Calculated Poisson's ratio, elastic constant C11, elastic constant C13 and elastic constant C33 of crystals of three elements

The 10 crystals of three elements in the table below are compared by their Poisson's ratio, elastic constant C11, elastic constant C13 and elastic constant C33, which were computed with VASP 6.6.1 at the PBEsol level.

| crystal | Poisson's ratio | C11 (GPa) | C13 (GPa) | C33 (GPa) |
|---|---|---|---|---|
| KZnP (P6_3/mmc) | 0.21 | 124.43 | 10.9 | 52.37 |
| NaYF4 (R-3m) | 0.25 | 132.06 | 26.0 | 68.03 |
| Ge2SeS (R-3m) | 0.20 | 133.80 | 46.2 | 113.19 |
| InCuPd2 (I4/mmm) | 0.35 | 209.85 | 147.6 | 200.00 |
| Cu2AgN (P4/mmm) | 0.36 | 267.47 | 45.7 | 200.35 |
| AuIrTe2 (R-3m) | 0.37 | 122.58 | 67.1 | 249.53 |
| GaAlN2 (I-42d) | 0.26 | 278.15 | 152.3 | 280.40 |
| Al3Ni2Rh (P-3m1) | 0.36 | 311.03 | 103.8 | 349.11 |
| Si4SnC5 (I-4) | 0.19 | 382.34 | 129.3 | 349.95 |
| NbSF2 (P4/mmm) | 0.32 | 260.28 | 23.0 | 350.57 |

The elastic constant C33 and the elastic constant C11 appear to be linked, since a higher elastic constant C33 generally comes with a higher elastic constant C11 in this set. One exception can be seen when comparing AuIrTe2 with Ge2SeS. Although AuIrTe2 has the higher elastic constant C33 (249.53 GPa against 113.19 GPa), its elastic constant C11 of 122.58 GPa is lower than that of Ge2SeS, which is 133.80 GPa. A useful comparison is between Si4SnC5 and NbSF2: their elastic constant C33 is very similar at 349.95 GPa and 350.57 GPa, while their elastic constant C11 is clearly different at 382.34 GPa and 260.28 GPa.